In the table, 13 films with (110) faces are listed together with their surface energy and minimum direct gap, obtained from PBEsol calculations performed in Quantum ESPRESSO 7.5.

| crystal | crystal structure | film | surface energy (J/m²) | minimum direct gap (eV) |
|---|---|---|---|---|
| BPC2(110) | P222_1 | 5.7 Å | 2.05 | 0.329 |
| SiO2(110) | I-42d | 8.8 Å | 2.04 | 3.739 |
| BeO(110) | P4_2/mnm | 8.2 Å | 1.60 | 5.355 |
| NaSi2N3(110) | Cmc2_1 | 4.8 Å | 1.43 | 3.133 |
| TiO2(110) | I4_1/amd | 6.7 Å | 1.39 | 2.233 |
| ZrHfO4(110) | I4_1/a | 3.6 Å | 0.99 | 3.760 |
| GaP(110) | zinc blende | 11.5 Å | 0.89 | 1.637 |
| YVO4(110) | I4_1/amd | 10.1 Å | 0.81 | 2.745 |
| Ba2LiReO6(110) | Fm-3m | 5.7 Å | 0.62 | 2.453 |
| CdZnS2(110) | I-42d | 4.0 Å | 0.39 | 2.374 |
| BaAlAgH6(110) | F-43m | 10.8 Å | 0.34 | 0.700 |
| NaBr(110) | rock salt | 12.6 Å | 0.29 | 3.645 |
| Rb4HCl3(110) | P4/mmm | 6.5 Å | 0.11 | 3.119 |

No clear relation between minimum direct gap and surface energy is apparent in this table. The minimum direct gap hardly distinguishes NaSi2N3(110) from Rb4HCl3(110), at 3.133 eV and 3.119 eV, whereas their surface energies differ markedly, 1.43 J/m² against 0.11 J/m².